Crystals that contain selenium and their calculated Debye temperature, minimum optical phonon frequency and Young's modulus

For 13 crystals that contain selenium, the Debye temperature, minimum optical phonon frequency and Young's modulus given here were obtained from PBEsol calculations carried out with the unnamed plane-wave code.

```
crystal       structure  elastic Debye temperature (K)  min. optical phonon at Γ (cm⁻¹)  Young's modulus (GPa)
Li2Al2SeS3           C2                         347.84                           100.06                     53
AlInCu2SeS3          P1                         310.29                            67.49                     78
AlWSe4             C2/m                         280.51                            54.57                     96
Bi2SeO2          I4/mmm                         238.95                            52.67                     91
Pb2SeS             P2/m                         217.68                            33.72                     80
HgSn5Se6           C2/m                         185.22                            33.65                     49
Ga2Ag2TeSe3        Fmm2                         196.85                            32.82                     48
Zn3Te2Se           P3m1                         237.05                            27.45                     65
ZnHgSe2          Pna2_1                         191.75                            26.32                     53
ZnCdHgSe3          P3m1                         183.28                            23.66                     46
Cu2AgPSe4         I-42m                         231.73                            17.15                     57
Hg3TeSeS           Imm2                         142.48                            16.36                     37
Mg3Hg3Te4Se2       P3m1                         158.31                            13.97                     36
```

At one end of the range stands Li2Al2SeS3, whose Debye temperature of 347.84 K is the highest in the table, and at the other end Hg3TeSeS, with 142.48 K. The minimum optical phonon frequency and the Debye temperature tend to rise together: where the minimum optical phonon frequency is higher, the Debye temperature is mostly higher too. The tendency does not hold for every pair. HgSn5Se6 has the higher minimum optical phonon frequency (33.65 cm⁻¹ against 17.15 cm⁻¹ for Cu2AgPSe4), yet its Debye temperature of 185.22 K is lower than that of Cu2AgPSe4, at 231.73 K. A further exception concerns Pb2SeS and Zn3Te2Se: Pb2SeS has the higher minimum optical phonon frequency of the two, 33.72 cm⁻¹ against 27.45 cm⁻¹, yet its Debye temperature is lower than that of Zn3Te2Se, with 217.68 K compared with 237.05 K. For the 3 crystals that contain aluminium, the mean Debye temperature comes to 312.88 K, and for the others to 198.33 K.